We collect here the density and volume per atom of 20 crystals that contain iron. Each value was computed with PBE using VASP 6.6.1.

```
crystal       structure  density (g/cm³)  volume per atom (Å³)
FePdB2           Pmn2_1            8.377                   9.1
FeMoP2            P-3m1            6.716                  13.2
FeNiPt             P3m1           13.056                  13.1
Fe4Te7S              R3            8.052                  19.7
La4AlFe3O12       Im-3m            6.812                  11.5
Fe4Co3Pt         P4/mmm           10.137                  12.2
VAlFe2          Heusler            6.796                  11.6
Zn2CrFe          P4/mmm            7.285                  13.6
Fe9PdPt2         P4/mmm           10.649                  13.0
Al2Fe            I4/mmm            4.756                  12.8
CrFeS2            P-3m1            4.838                  14.8
FeNiPt2          P4/mmm           15.236                  13.8
FeNiB2           Pmn2_1            7.140                   7.9
Fe4PdPt3           Cmmm           13.617                  13.9
FeNi               R-3m            8.389                  11.3
MnFe3              C2/m            8.457                  10.9
Fe2Co3Ni             Cm            8.519                  11.3
FeCoNi2PdPt3       Pmm2           14.149                  13.6
Li4Fe3MoP4         Amm2            4.072                  14.1
Fe2Si             P-3m1            7.193                  10.8
```

The table shows no clear relation between the volume per atom and the density. The density follows directly from the mean atomic mass and the volume per atom. It is their quotient. A factor of 1.6605 converts u/Å³ into g/cm³. With 13.9 Å³ and 14.1 Å³, the volumes per atom of Fe4PdPt3 and Li4Fe3MoP4 are close. Their densities of 13.617 g/cm³ and 4.072 g/cm³ are not. At 19.7 Å³, the volume per atom of Fe4Te7S is the largest in the set. At 7.9 Å³, that of FeNiB2 is the smallest.